# Crystals of space group Cm: band gaps

The table below lists the band gaps of 8 crystals of space group Cm, as calculated with r2SCAN in VASP 6.6.1. The atomic positions and cell shapes had been optimized beforehand with PBE. The mean atomic mass is not a result of the calculations but follows directly from the chemical formula.

| crystal | band gap (eV) | mean atomic mass (u) |
|---|---|---|
| LiSiGeN3 | 3.99 | 24.95 |
| Si13Ge3 | 0.71 | 36.44 |
| AlGa2InS6 | 1.72 | 47.36 |
| CoNi2PtSi8 | 0.00 | 49.67 |
| La2TaPO8 | 2.90 | 51.48 |
| Hf2Ti3B2C3 | 0.00 | 55.82 |
| Si2Ge3Sn2C | 0.00 | 65.44 |
| NbVW2 | 0.00 | 127.88 |

A higher mean atomic mass is usually accompanied by a smaller band gap in this table. Not every crystal fits. La2TaPO8 has a higher mean atomic mass than Si13Ge3 (51.48 u against 36.44 u), but a larger band gap (2.90 eV against 0.71 eV).

Such calculations leave open whether every crystal listed can be made. Some exist only on paper.